Calculated volume per atom and density of crystals of space group P4/mmm

We calculate the volume per atom and density of 10 crystals of space group P4/mmm. We use PBE and run the calculations in VASP. The table below shows the results. The formula fixes the mean atomic mass. The calculations do not produce it.

| crystal | volume per atom (Å³) | density (g/cm³) | mean atomic mass (u) |
|---|---|---|---|
| NaBe4 | 12.63 | 1.6 | 12 |
| SiB | 12.04 | 2.7 | 19 |
| SiO | 11.14 | 3.3 | 22 |
| Mg3S2O | 21.94 | 1.9 | 26 |
| RbNa2 | 56.14 | 1.3 | 44 |
| Zn2S | 29.59 | 3.0 | 54 |
| SbAsN2 | 14.30 | 6.5 | 56 |
| LiNb3P | 17.02 | 6.2 | 63 |
| Ta3AlN4 | 10.39 | 12.5 | 78 |
| InAgS | 29.26 | 4.8 | 85 |

The mean atomic mass and the density tend to rise together. A higher mean atomic mass usually goes with a higher density. An exception is RbNa2 against SiB. Its mean atomic mass is higher (44 u against 19 u), yet its density is lower (1.3 g/cm³ against 2.7 g/cm³). Each atom of RbNa2 occupies more space than one of SiB, at 56.14 Å³ against 12.04 Å³. This explains the lower density of RbNa2, even though its atoms are heavier. Ta3AlN4 has the highest density in the table, at 12.5 g/cm³. RbNa2 has the lowest, at 1.3 g/cm³.